Table of effective hole mass and volume per atom for crystals of space group C2/m

This table holds 7 crystals of space group C2/m. Each row gives the effective hole mass and volume per atom, calculated with PBE+D3(BJ) in GPAW 26.7.0.

```json
[
  {"crystal": "GeP", "hole mass (mₑ)": 0.17, "volume per atom (Å³)": 19.73},
  {"crystal": "YCl3", "hole mass (mₑ)": 1.43, "volume per atom (Å³)": 29.52},
  {"crystal": "NiPS3", "hole mass (mₑ)": 0.76, "volume per atom (Å³)": 17.68},
  {"crystal": "Sn2Se3S", "hole mass (mₑ)": 0.61, "volume per atom (Å³)": 24.73},
  {"crystal": "Mo2SeS3", "hole mass (mₑ)": 0.80, "volume per atom (Å³)": 17.86},
  {"crystal": "WMoS4", "hole mass (mₑ)": 0.69, "volume per atom (Å³)": 17.34},
  {"crystal": "ZrHf3S8", "hole mass (mₑ)": 0.65, "volume per atom (Å³)": 21.66}
]
```

The volume per atom of YCl3 is 29.52 Å³. This is the largest value here. The smallest value belongs to WMoS4, at 17.34 Å³. Compare the effective hole mass with the volume per atom. No clear trend links them in this set.